Calculated effective hole mass and band gap for crystals that contain phosphorus

The table below lists the effective hole mass and band gap of 12 crystals that contain phosphorus. All values were calculated with r2SCAN in the unnamed code. For the relaxation of the crystal structures, PBEsol was used, a different method from the one behind these values.

```
crystal              hole mass (mₑ)  band gap (eV)
In5As3P2 (R3m)                 0.09           0.44
AlGa2BP4 (P3m1)                0.32           0.91
Al5In2Sb4AsP2 (Cm)             0.29           0.94
Al2GaIn2P5 (R3m)               0.29           1.53
Al2Ga4AsP5 (Pmm2)              0.26           1.75
Mg3SiGe2P3N3 (P31m)            0.37           1.79
Al5In3P8 (Cm)                  0.33           1.80
B3P2N (Cmc2_1)                 0.54           1.89
Mg3Si2GeP3N3 (P31m)            0.40           1.97
B2PN (Cm)                      0.47           2.15
B6PN5 (P31m)                   0.63           4.00
LiAsP3HO10 (C2)                1.19           5.01
```

- On the whole, the effective hole mass tends to be larger where the band gap is larger.
- Al2Ga4AsP5 and AlGa2BP4 go against this tendency. Al2Ga4AsP5 has the larger band gap of the two (1.75 eV against 0.91 eV), but its effective hole mass (0.26 mₑ) is smaller than that of AlGa2BP4 (0.32 mₑ).
- Among these crystals, the band gap is largest for LiAsP3HO10 (5.01 eV) and smallest for In5As3P2 (0.44 eV).
- The mean band gap is 1.18 eV for the 4 crystals that contain indium and 2.43 eV for the others.